Calculated surface energy, minimum direct gap and mean nearest-neighbour distance of films with (11-20) faces

For 13 films with (11-20) faces, the table gives the surface energy, minimum direct gap and mean nearest-neighbour distance as calculated with PBE in CP2K.

| crystal | crystal structure | film | surface energy (J/m²) | minimum direct gap (eV) | mean nearest-neighbour distance (Å) |
|---|---|---|---|---|---|
| AlBN2(11-20) | P3m1 | 5.7 Å | 0.630 | 2.4 | 1.5503 |
| Al2GaAs2P(11-20) | P3m1 | 7.9 Å | 0.712 | 1.5 | 2.4134 |
| LaLuO3(11-20) | P3m1 | 3.8 Å | 0.885 | 3.0 | 2.1623 |
| CaSiGe(11-20) | R3m | 3.9 Å | 0.786 | 0.6 | 2.5612 |
| BN(11-20) | wurtzite | 5.1 Å | 2.115 | 3.9 | 1.4686 |
| Sn2SeS(11-20) | R-3m | 8.4 Å | 0.177 | 1.0 | 2.7217 |
| TlSbTe2(11-20) | R-3m | 4.5 Å | 0.143 | 1.3 | 2.9614 |
| AlGaAsN(11-20) | P3m1 | 3.5 Å | 0.025 | 2.2 | 1.9771 |
| Ag2BrCl(11-20) | R-3m | 8.1 Å | 0.245 | 1.2 | 2.6962 |
| Ga2AsP(11-20) | R3m | 3.9 Å | 0.484 | 1.9 | 2.3541 |
| Ca3Se2S(11-20) | P-6m2 | 8.2 Å | 0.722 | 2.3 | 2.8020 |
| CaCd2As2(11-20) | P-3m1 | 6.7 Å | 0.640 | 0.2 | 2.7786 |
| ScCuS2(11-20) | P3m1 | 3.7 Å | 0.446 | 1.7 | 2.3100 |

The minimum direct gap ranges from 0.2 eV for CaCd2As2(11-20) to 3.9 eV for BN(11-20). In most cases, the crystal with the larger minimum direct gap has the smaller mean nearest-neighbour distance. Compared with Al2GaAs2P(11-20), Ca3Se2S(11-20) has a larger minimum direct gap (2.3 eV against 1.5 eV) but a larger mean nearest-neighbour distance (2.8020 Å against 2.4134 Å), contrary to the trend. For the 3 crystals that contain nitrogen, we find a mean minimum direct gap of 2.8 eV. The remaining crystals average 1.5 eV.